**Calculated maximum atomic spin moment and density for crystals of three elements**

The maximum atomic spin moment and density given below for 14 crystals of three elements come from calculations with HSE06 in the unnamed plane-wave code. The mean atomic mass listed in the table is taken from the formula rather than from the calculations.

```
crystal   structure  max. spin moment of an atom (μB)  mean atomic mass (u)  density (g/cm³)
MnRu5Sn6       C2/m                              4.11                106.05             8.99
La2NiSe4     I4/mmm                              1.31                 93.20             6.24
MnCo5Pt2     I4/mmm                              4.08                 92.47            11.55
Fe2NiSn       F-43m                              3.28                 72.27             8.77
Gd3GaO6          R3                              6.94                 63.75             7.80
MnCo2Ge     Heusler                              3.63                 61.36             8.70
MnCo5Ni2     I4/mmm                              3.85                 58.37             8.22
La2NiO4      I4/mmm                              1.65                 57.22             7.10
BaCo2O3        Cmmm                              0.94                 50.53             5.71
BaNi3O4        Cmmm                              1.64                 47.18             5.30
V2WO6      P4_2/mnm                              1.65                 42.41             6.66
NiMoO4         Cmcm                              1.76                 36.44             4.71
ZrVO4            Pc                              0.84                 34.36             5.37
MgVN2          P3m1                              0.87                 25.82             4.14
```

MnCo5Pt2 stands out with the highest density, 11.55 g/cm³, whereas the lowest value, 4.14 g/cm³, is found for MgVN2. The mean atomic mass and the density broadly rise together: a higher mean atomic mass usually comes with a higher density. La2NiSe4 and MnCo2Ge run against this tendency. Although the mean atomic mass of La2NiSe4 is higher, 93.20 u as against 61.36 u, its density (6.24 g/cm³) is lower than that of MnCo2Ge (8.70 g/cm³). The lower density of La2NiSe4 compared with MnCo2Ge comes from its larger volume per atom, 24.79 Å³ against 11.71 Å³. Since density is mean atomic mass over volume per atom, this more than makes up for the heavier atoms of La2NiSe4. For the 4 crystals that contain manganese, the mean density comes to 9.37 g/cm³, and for the rest it comes to 6.18 g/cm³. Although the mean atomic mass is almost identical for La2NiSe4 (93.20 u) and MnCo5Pt2 (92.47 u), the density is 6.24 g/cm³ for the former and 11.55 g/cm³ for the latter.